The table below lists the surface energy and mean nearest-neighbour distance of 12 films with (11-20) faces that contain nitrogen, all calculated with PET-MAD-S 1.6 in UPET.

| crystal | crystal structure | film | surface energy (J/m²) | mean nearest-neighbour distance (Å) |
|---|---|---|---|---|
| InN(11-20) | wurtzite | 8.8 Å | 1.5 | 2.113 |
| Nb2CN(11-20) | P3m1 | 5.0 Å | 1.7 | 2.019 |
| VWN2(11-20) | P-6m2 | 5.7 Å | 2.9 | 2.010 |
| GaAlN2(11-20) | R3m | 4.7 Å | 2.3 | 1.829 |
| MgGeN2(11-20) | R3m | 6.4 Å | 1.4 | 1.839 |
| NbN(11-20) | WC type | 8.9 Å | 3.3 | 2.155 |
| Ga2AsN(11-20) | R3m | 7.3 Å | 0.3 | 2.039 |
| ScAlInN3(11-20) | P3m1 | 9.4 Å | 2.3 | 2.043 |
| Ga3As2N(11-20) | P3m1 | 3.7 Å | 0.2 | 2.132 |
| HfAlN2F(11-20) | P-6m2 | 6.6 Å | 1.3 | 1.822 |
| ScGaN2(11-20) | P3m1 | 6.7 Å | 1.5 | 1.926 |
| TiWN(11-20) | P3m1 | 6.0 Å | 2.9 | 2.012 |

The two ends of the range in mean nearest-neighbour distance are marked by NbN(11-20), with 2.155 Å, and by HfAlN2F(11-20), with 1.822 Å. Here the surface energy varies without any evident dependence on the mean nearest-neighbour distance.